### Maximum atomic spin moment and gap between filled and empty levels for a set of point defects in crystals that contain sulfur

The maximum atomic spin moment and gap between filled and empty levels shown below were computed for 8 point defects in crystals that contain sulfur using RPBE in SIESTA. All calculations start from crystal structures that were first relaxed with PBE.

```
crystal     crystal structure                                                                      defect  max. spin moment of an atom (μB)  gap between filled and empty levels (eV)
LiCrSeS                   R3m                                          S-on-Se antisite, cell of 28 atoms                             2.977                                     1.024
MgZnSeS                  Pmm2                                                  As-doped, cell of 32 atoms                             0.570                                     0.443
PtSn2Se2S4                  –                                            P-doped, sheet, cell of 27 atoms                             0.503                                     0.372
Ga4GeS8                  C2/m                                                  As-doped, cell of 39 atoms                             0.542                                     0.230
ZnS                  wurtzite  H interstitial, −0.5% biaxial strain in the (0001) plane, cell of 37 atoms                             0.328                                     0.212
Ge2Se3S                    C2           Br-doped, +2% biaxial strain in the (100) plane, cell of 36 atoms                             0.155                                     0.149
FeS2                     Pnnm           Cl-doped, +2% biaxial strain in the (001) plane, cell of 24 atoms                             0.303                                     0.087
Al4Te2SeS                  Pm                                                  As-doped, cell of 32 atoms                             0.498                                     0.079
```

A larger maximum atomic spin moment generally goes along with a larger gap between filled and empty levels in this set. An example of an exception is provided by As-doped Al4Te2SeS and Br-doped Ge2Se3S. The maximum atomic spin moment is larger for As-doped Al4Te2SeS (0.498 μB) than for Br-doped Ge2Se3S (0.155 μB), but the gap between filled and empty levels is smaller for As-doped Al4Te2SeS, at 0.079 eV against 0.149 eV. The gap between filled and empty levels ranges from 0.079 eV for As-doped Al4Te2SeS to 1.024 eV for the S-on-Se antisite in LiCrSeS.